This table lists the defect formation energy and maximum shift of a host atom of 10 phosphorus interstitials, calculated with PET-OMat-S+D3(BJ) in UPET.

```
crystal     crystal structure                            defect  defect formation energy (eV)  max. shift of a host atom (Å)
Al2Ga2Sb3P               Amm2  P interstitial, cell of 33 atoms                           1.4                           1.52
Ga4Sb2AsP                  Pm  P interstitial, cell of 33 atoms                           1.8                           1.47
AlBPN                     R3m  P interstitial, cell of 29 atoms                           5.1                           1.37
Al3InP4                  P3m1  P interstitial, cell of 33 atoms                           2.8                           1.30
Al2GaAs2P                  Pm  P interstitial, cell of 25 atoms                           2.9                           1.27
Al2GaIn2P5              I-4m2  P interstitial, cell of 31 atoms                           2.8                           1.19
GaIn2P3                  P3m1  P interstitial, cell of 25 atoms                           2.5                           1.15
Al2InP3                  P3m1  P interstitial, cell of 25 atoms                           2.8                           0.98
AlGa2P2N                 Imm2  P interstitial, cell of 31 atoms                           0.7                           0.94
GaP               zinc blende  P interstitial, cell of 33 atoms                           4.3                           0.90
```

The defect formation energy ranges from 0.7 eV for the P interstitial in AlGa2P2N to 5.1 eV for the P interstitial in AlBPN. In this table, the maximum shift of a host atom and the defect formation energy show no clear relation. Averaged over the 7 crystals that contain gallium, the defect formation energy is 2.3 eV, while the remaining crystals average 3.6 eV. All defects in this set are neutral. Their energies refer to exchange of atoms with the pure elements.